Calculated change in volume per atom, distance to the site's neighbours and maximum gap near the Fermi level: point defects in crystals that contain zinc

Let me start with what is in the table: 6 point defects in crystals that contain zinc and their change in volume per atom, distance to the site's neighbours and maximum gap near the Fermi level, each value from a VASP 6.6.1 calculation with PBEsol.

| crystal | crystal structure | defect | change in volume (%) | mean distance to neighbours (Å) | max. gap near the Fermi level (eV) |
|---|---|---|---|---|---|
| ZnCdTe2 | P3m1 | Se-doped, cell of 36 atoms | -1.062 | 2.60 | 0.7 |
| Zn2TeSe | Pm | Sb-doped, cell of 24 atoms | -0.235 | 2.57 | 0.5 |
| Zn2Cd2TeSe3 | P3m1 | 12.5% Al | -0.115 | 2.51 | 0.4 |
| MgZnO2 | P3m1 | 11.1% Ga | 0.777 | 1.89 | 0.9 |
| Zn2SeS | R3m | Al-doped, cell of 28 atoms | 1.871 | 2.35 | 1.4 |
| ZnS | R3m | 20% Ga | 4.057 | 2.36 | 1.1 |

Broadly, crystals with a larger change in volume per atom have a smaller distance to the site's neighbours, though not every pair follows this. Not every pair fits. With 4.057 %, ZnS with 20% Ga has a larger change in volume per atom than MgZnO2 with 11.1% Ga (0.777 %), and still its distance to the site's neighbours of 2.36 Å is larger than that of MgZnO2 with 11.1% Ga, 1.89 Å. If we look down the change in volume per atom column, ZnS with 20% Ga has the largest change in volume per atom, 4.057 %, while Se-doped ZnCdTe2 has the smallest change in volume per atom, -1.062 %.